Comparison of net spin moments per atom across crystals of space group P4/mmm

The table below lists the net spin moments per atom of 14 crystals of space group P4/mmm, as calculated with vdW-DF-C09 in SIESTA. Before the values were computed, the structures were relaxed with PBEsol. No calculation is needed for the mean atomic mass, which is determined by the formula of each crystal.

```
crystal	mean atomic mass (u)	net moment per atom (μB)
TiZnAu6	162	0.000
Ti2CoCu	55	0.000
Al2CoAg	55	0.086
RuWO5	52	0.166
Al2CoPt	77	0.173
La2ScFeO6	47	0.244
Ba2NbFeO6	52	0.393
NiPt	127	0.515
TiCrN2	32	0.595
Mn4Al5Co	41	0.880
Fe2Ni9Pt	70	0.927
MnFeNi6	58	1.185
Co7Cu	60	1.418
Fe2NiPd	69	1.622
```

If the crystals are sorted by net spin moment per atom, the values of mean atomic mass show no recognisable trend.